Calculated mean nearest-neighbour distance and density of crystals of the Cu3Au type

For 7 crystals of the Cu3Au type, the mean nearest-neighbour distance and density given here were obtained from vdW-DF-cx calculations carried out with SIESTA. The column of mean atomic masses is taken from the formulas and does not come from the calculations.

| crystal | mean atomic mass (u) | mean nearest-neighbour distance (Å) | density (g/cm³) |
|---|---|---|---|
| CaSn3 | 99.1 | 3.3548 | 6.2 |
| SrBi3 | 178.6 | 3.5682 | 9.2 |
| CaPb3 | 165.4 | 3.4675 | 9.3 |
| Cu3Pd | 74.3 | 2.5906 | 10.0 |
| TiPd3 | 91.8 | 2.7371 | 10.5 |
| Ni3Pt | 92.8 | 2.5538 | 13.1 |
| FeIr3 | 158.1 | 2.6769 | 19.4 |

The mean atomic mass and the mean nearest-neighbour distance tend to rise together: where the mean atomic mass is higher, the mean nearest-neighbour distance is mostly larger too. This is not without exceptions. Ni3Pt, whose mean atomic mass of 92.8 u is higher than that of Cu3Pd (74.3 u), has a mean nearest-neighbour distance of 2.5538 Å, which is smaller than the 2.5906 Å of Cu3Pd. At one end of the range stands SrBi3, whose mean nearest-neighbour distance of 3.5682 Å is the largest in the table, and at the other end Ni3Pt, with 2.5538 Å.